**Results for crystals with the bcc structure: lattice parameter a, density of states near the Fermi level and density**

The table below lists the lattice parameter a, density of states near the Fermi level and density I have calculated so far for 14 crystals with the bcc structure, using rev-vdW-DF2 in CP2K 2026.2.

```
crystal	a (Å)	DOS within 0.2 eV of the Fermi level (states/eV per atom)	density (g/cm³)
W	3.17	0.467	19.2
Au	3.28	0.288	18.5
Hf	3.53	1.873	13.5
Tl	3.94	0.492	11.1
Ag	3.28	0.282	10.2
In	3.81	0.469	6.9
Zr	3.55	1.679	6.8
Ti	3.23	2.201	4.7
Al	3.24	0.426	2.6
Cs	5.91	1.266	2.1
Mg	3.61	0.384	1.7
Rb	5.58	0.885	1.6
Na	4.19	0.443	1.0
Li	3.47	0.469	0.6
```

The values of lattice parameter a do not follow the density of states near the Fermi level in any obvious way. Ti comes out with the highest density of states near the Fermi level in the table, 2.201 states/eV per atom, while the lowest density of states near the Fermi level, 0.282 states/eV per atom, belongs to Ag.